# Table of bulk modulus and transverse speed of sound for crystals of space group Immm

Calculations with PET-OMat-S in UPET were carried out for 11 crystals of space group Immm, and the resulting bulk modulus and transverse speed of sound are collected below.

| crystal | bulk modulus (GPa) | transverse speed of sound (km/s) |
|---|---|---|
| Lu2Se3 | 45.3 | 1.955 |
| Hf4TiB5 | 167.1 | 2.608 |
| SrY2CoO5 | 111.0 | 3.144 |
| Ni2Mo | 220.9 | 3.209 |
| WSn3O8 | 184.3 | 3.290 |
| NiRu2 | 251.0 | 3.380 |
| AlRu3 | 242.7 | 3.394 |
| Ta2NbC3 | 306.7 | 3.802 |
| Ga4InN5 | 185.2 | 3.806 |
| ScZr2N3 | 222.3 | 4.897 |
| Ti2VC3 | 264.5 | 5.925 |

Of the crystals listed, Ti2VC3 has the highest transverse speed of sound, at 5.925 km/s, and Lu2Se3 the lowest, at 1.955 km/s. A higher bulk modulus mostly goes with a higher transverse speed of sound. One departure from this is found for NiRu2 compared with Ga4InN5. The bulk modulus is higher for NiRu2 (251.0 GPa against 185.2 GPa), but the transverse speed of sound is lower (3.380 km/s against 3.806 km/s). For Ta2NbC3, a higher bulk modulus is obtained than for ScZr2N3 (306.7 GPa against 222.3 GPa). Even so, the transverse speed of sound of Ta2NbC3 (3.802 km/s) is lower than that of ScZr2N3 (4.897 km/s), so this pair runs counter to the tendency as well.